## Volume per atom, net spin moment per atom and formation energy of crystals that contain cobalt: calculated values

Calculations with PBE in VASP 6.6.1 were made for 14 crystals that contain cobalt, and the volume per atom, net spin moment per atom and formation energy obtained from them are listed below.

| crystal | volume per atom (Å³) | net moment per atom (μB) | formation energy (eV/atom) |
|---|---|---|---|
| V2Co9Ni12C6 (Fm-3m) | 9.43 | 0.17 | 0.03 |
| Ga2CoO4 (spinel) | 10.77 | 0.00 | -1.53 |
| Co5Cu (P-6m2) | 11.02 | 1.33 | 0.04 |
| Mn2CoGeB (I4/mcm) | 11.21 | 0.45 | -0.06 |
| Co3W2P (P6_3/mmc) | 11.89 | 0.00 | -0.28 |
| TiAl3Co4 (Im-3m) | 11.96 | 0.09 | -0.58 |
| Fe2Co3Pt2 (I4/mmm) | 12.74 | 1.62 | -0.04 |
| Co3AgW2 (R-3m) | 13.41 | 0.70 | 0.45 |
| Al5CoPt3Ru (Amm2) | 13.82 | 0.05 | -0.85 |
| VCo2MoSi2 (Fmm2) | 14.00 | 0.03 | -0.16 |
| ZrCrCo (Amm2) | 14.37 | 0.05 | -0.18 |
| Ti4CoGe7 (I-4m2) | 15.77 | 0.00 | -0.37 |
| Ba2Al4Co2Pd3 (Cmce) | 19.93 | 0.00 | -0.48 |
| InCoAu2Bi (P3m1) | 22.43 | 0.35 | 0.17 |

The formation energy and the net spin moment per atom went largely together: a higher formation energy usually came with a larger net spin moment per atom. This did not hold for Co3W2P and Al5CoPt3Ru. The formation energy of Co3W2P was higher (-0.28 eV/atom against -0.85 eV/atom), while its net spin moment per atom was smaller (0.00 μB against 0.05 μB). The tendency was likewise broken by VCo2MoSi2 when set beside TiAl3Co4. Its formation energy was higher, -0.16 eV/atom as opposed to -0.58 eV/atom for TiAl3Co4, while its net spin moment per atom was smaller, 0.03 μB as opposed to 0.09 μB. Crystals that contain aluminium, of which there were 3, had a mean formation energy of -0.64 eV/atom, compared with -0.18 eV/atom for all others. The highest formation energy in the table was that of Co3AgW2, 0.45 eV/atom, and the lowest was that of Ga2CoO4, -1.53 eV/atom. Calculations of this kind did not show whether all of these crystals could be made, and some of them existed only on paper.